**A look at electron affinity, minimum direct gap and ionisation energy in films with (001) faces that contain oxygen**

Here are 6 films with (001) faces that contain oxygen with their electron affinity, minimum direct gap and ionisation energy. Every value comes from a PBE+D3(BJ) calculation run in SIESTA 5.4.2. The crystal structures were relaxed beforehand with PBEsol, a different method from the one used for these values.

| crystal | crystal structure | film | electron affinity (eV) | minimum direct gap (eV) | ionisation energy (eV) |
|---|---|---|---|---|---|
| ZnSb2O6(001) | P4_2/mnm | 9.3 Å | 6.28 | 0.818 | 7.1 |
| ZnSnO3(001) | C2/m | 11.8 Å | 5.88 | 1.722 | 7.5 |
| GeO2(001) | P4_12_12 | 9.0 Å | 5.61 | 2.278 | 7.9 |
| MgSn2O5(001) | Cmcm | 15.3 Å | 5.34 | 1.053 | 6.3 |
| Si3GeO8(001) | Immm | 9.1 Å | 5.32 | 2.198 | 7.5 |
| SiO2(001) | P4_12_12 | 5.3 Å | 4.19 | 3.565 | 7.7 |

Look down the table and a trend appears: crystals whose ionisation energy is higher usually have a minimum direct gap that is larger. ZnSb2O6(001) and MgSn2O5(001) go against this trend. ZnSb2O6(001) has the higher ionisation energy (7.1 eV against 6.3 eV), yet its minimum direct gap is smaller, at 0.818 eV against 1.053 eV. SiO2(001) has the largest minimum direct gap in the table, at 3.565 eV, and ZnSb2O6(001) the smallest, at 0.818 eV.